Crystals of space group P4/mmm, volume per atom, formation energy and density

Calculated volume per atom, formation energy and density for 10 crystals of space group P4/mmm (PBEsol, VASP 6.6.1).

```
crystal    volume per atom (Å³)  formation energy (eV/atom)  density (g/cm³)
Al7InN8                   8.957                      -1.113              4.8
Mn3FeNi4                 11.592                       0.054              8.2
V13Co3                   12.221                      -0.121              7.1
LaLuSc2O6                12.745                      -3.227              6.5
V2CoAu                   13.392                       0.016             11.1
NbO2F                    15.089                      -2.797              4.0
MnSn2                    21.576                       0.155              7.5
InTlBi2                  29.219                       0.024             10.5
Cs2AuSbI6                41.191                      -0.922              5.4
CsPbI2Br                 46.213                      -1.234              4.8
```

CsPbI2Br has the largest volume per atom, at 46.213 Å³. Al7InN8 has the smallest, at 8.957 Å³. No clear trend links the volume per atom to the density here. Reminder: density is the average mass of an atom over the volume each atom occupies. In u and Å³ the conversion factor to g/cm³ is 1.6605.

Not all of these crystals need be possible to make. The calculations do not settle that, and some exist only on paper.